The band gap and formation energy of crystals that contain gallium

Here we collect calculated values of the band gap and formation energy for 17 crystals that contain gallium. Every value comes from PBE calculations run in the unnamed code.

```
crystal,structure,band gap (eV),formation energy (eV/atom)
NbGaGe2,P6_3mc,0.000,0.214
GaInAg9Bi,P3m1,0.000,0.022
Ga6SbAs3N2,Cm,0.000,-0.047
GaCoCuAs,Pmn2_1,0.000,-0.116
GaInN2,Pna2_1,0.512,-0.146
GaInAs2,Amm2,0.000,-0.279
Ga4In4As7P,Pm,0.000,-0.279
Ga4SbAsP2,Amm2,0.000,-0.289
Al5Ga3Au4,P-42m,0.000,-0.351
AlGaIn2P4,Amm2,0.987,-0.368
Al2GaAs3,Cmc2_1,1.266,-0.434
Al3Ga2InTe4S4,Pm,0.000,-0.449
AlGaAsP,Cm,1.202,-0.456
ScGaN2,C2,1.511,-0.886
ScAl2GaB2N6,Cm,2.746,-0.898
Ga3InO6,R3,1.876,-1.705
GaCuSiO4,Cc,0.737,-1.740
```

For the formation energy, the extremes are NbGaGe2 (0.214 eV/atom) and GaCuSiO4 (−1.740 eV/atom), the former being the highest and the latter the lowest. There is a tendency, rather than a strict rule, for a higher formation energy to accompany a smaller band gap. Compare GaInN2 with Al3Ga2InTe4S4. The formation energy is −0.146 eV/atom for GaInN2 and −0.449 eV/atom for Al3Ga2InTe4S4, so GaInN2 has the higher formation energy, but its band gap is larger: 0.512 eV against 0.000 eV. Compare Al3Ga2InTe4S4 and AlGaAsP: their formation energies are almost equal, at −0.449 eV/atom and −0.456 eV/atom, whereas their band gaps differ markedly, at 0.000 eV and 1.202 eV.